For 8 crystals of space group Cm that contain sulfur, the following table gives the formation energy, density and band gap. All values were calculated with r2SCAN, using VASP.

| crystal | formation energy (eV/atom) | density (g/cm³) | band gap (eV) |
|---|---|---|---|
| Mg5Se2S3 | −1.5747 | 2.604 | 3.5 |
| Zn5SeS4 | −0.9509 | 4.404 | 2.4 |
| Mg3HgSe2S2 | −1.2238 | 4.093 | 1.8 |
| Ag10SbPS8 | −0.1676 | 5.948 | 1.1 |
| ZnCdHgS3 | −0.6458 | 5.588 | 1.1 |
| MgCd2HgTe2S2 | −0.6821 | 5.387 | 0.5 |
| Hg5PbSe3S3 | −0.2426 | 7.362 | 0.2 |
| Cu2HgGeTe3S | −0.1895 | 6.432 | 0.0 |

No crystal in the table exceeds Hg5PbSe3S3 in density, which reaches 7.362 g/cm³ there, and none falls below Mg5Se2S3, at 2.604 g/cm³. As a rule, though not always, the crystals whose density is higher are also those whose formation energy is higher. Compare Hg5PbSe3S3 with Ag10SbPS8. The density of Hg5PbSe3S3 is 7.362 g/cm³, that of Ag10SbPS8 5.948 g/cm³, and yet the formation energy of Hg5PbSe3S3 (−0.2426 eV/atom) is lower than that of Ag10SbPS8 (−0.1676 eV/atom). Averaged over the 3 crystals that contain magnesium, the density is 4.028 g/cm³. Over the remaining crystals it is 5.947 g/cm³.